The table below lists the mean nearest-neighbour distance, elastic constant C13, elastic constant C44 and transverse speed of sound of 8 crystals that contain magnesium, calculated with PET-OMat-S+D3(BJ) in UPET 0.3.1.

\begin{tabular}{lrrrrr}
\hline
crystal & structure & mean nearest-neighbour distance (Å) & C13 (GPa) & C44 (GPa) & transverse speed of sound (km/s) \\
\hline
MgZn2Cd2Te5 & R3m & 2.7085 & 28.5 & 12.3 & 1.64 \\
CsMgSb & P4/nmm & 3.2136 & 12.8 & 8.3 & 1.67 \\
RbMgSb & P4/nmm & 3.1715 & 14.1 & 8.9 & 1.86 \\
Mg5TeSe4 & I-4m2 & 2.5891 & 40.9 & 19.0 & 1.99 \\
Mg2TeS & P3m1 & 2.5227 & 32.6 & 11.2 & 1.99 \\
MgZn3Be2Se6 & P31m & 2.3286 & 37.1 & 26.2 & 2.52 \\
CaMg2Se3 & P-3m1 & 2.7571 & 33.7 & 47.7 & 3.21 \\
MgSiP2 & I-42d & 2.3114 & 66.6 & 52.7 & 3.74 \\
\hline
\end{tabular}

Crystals with a higher elastic constant C44 mostly have a higher transverse speed of sound as well. Not every pair follows this. For MgZn2Cd2Te5 and RbMgSb the elastic constant C44 is 12.3 GPa and 8.9 GPa, and the transverse speed of sound is 1.64 km/s and 1.86 km/s, so MgZn2Cd2Te5 has the higher elastic constant C44 but the lower transverse speed of sound.